### The formation energy and volume per atom of crystals that contain nitrogen

Using SevenNet with SevenNet-0, the formation energy and volume per atom were computed for 18 crystals that contain nitrogen. The table below summarises the results.

| crystal | structure | formation energy (eV/atom) | volume per atom (Å³) |
|---|---|---|---|
| CdSiN2 | P-6m2 | 0.615 | 13.07 |
| ZnCuIN | R3m | 0.337 | 18.16 |
| In3BN4 | Pm | 0.059 | 13.41 |
| TaW2CN2 | Cm | −0.375 | 10.67 |
| Al2In3BN6 | Cm | −0.376 | 12.36 |
| WMo2N3 | P-3m1 | −0.402 | 10.25 |
| YGa2InN4 | P-42m | −0.501 | 14.46 |
| Ta3NbCr2N6 | P3 | −0.717 | 10.94 |
| Al2PN | R3m | −0.729 | 14.85 |
| Nb3N5 | Cmcm | −0.823 | 13.29 |
| TiNb2CN2 | P-6m2 | −0.871 | 10.97 |
| TaNbN2 | Pc | −0.985 | 11.03 |
| GaAlN2 | P3m1 | −0.989 | 11.16 |
| Hf2AlN | R-3m | −1.127 | 15.93 |
| Sc2GaN3 | Immm | −1.337 | 10.95 |
| Ti2N | I4_1/amd | −1.372 | 12.72 |
| ZrTiNbN3 | Imm2 | −1.476 | 11.05 |
| Zr2N2O | I4/mmm | −2.026 | 18.28 |

The volume per atom and the formation energy did not appear to be related in any clear way for these crystals. Splitting the table gave a mean volume per atom of 10.88 Å³ for the 3 crystals that contain tantalum and of 13.39 Å³ for the others. For ZnCuIN and Zr2N2O, the volume per atom was close (18.16 Å³ and 18.28 Å³), whereas the formation energy was not: 0.337 eV/atom for ZnCuIN and −2.026 eV/atom for Zr2N2O. The volume per atom ranged from 10.25 Å³ for WMo2N3 to 18.28 Å³ for Zr2N2O.